## Density and volume per atom of crystals that contain nickel

Listed are 7 crystals that contain nickel together with their density and volume per atom. The values were calculated in UPET with PET-OMat-S. The mean atomic mass is included for reference. It is derived from the composition, not calculated.

```
crystal      structure  density (g/cm³)  volume per atom (Å³)  mean atomic mass (u)
FeCoNi8PdPt         Pm           10.434                 11.75                  73.8
Ti2NiIrGe2      Pmn2_1            9.187                 14.82                  82.0
TlNiO3             R3c            8.976                 11.51                  62.2
Mn3FeNiPd3        Imm2            8.797                 14.12                  74.8
Ga3Ni5            Cmmm            8.780                 11.88                  62.8
LaZnCo3Ni        P-6m2            8.108                 15.01                  73.3
GaFe2NiN        P4/mmm            7.769                 10.86                  50.8
```

The volume per atom ranges from 10.86 Å³ for GaFe2NiN to 15.01 Å³ for LaZnCo3Ni. In general, a larger volume per atom goes together with a higher mean atomic mass in this set, although the relation is not strict. An exception is LaZnCo3Ni compared with Mn3FeNiPd3: its volume per atom is larger, 15.01 Å³ against 14.12 Å³, yet its mean atomic mass, 73.3 u, is lower than the 74.8 u of Mn3FeNiPd3.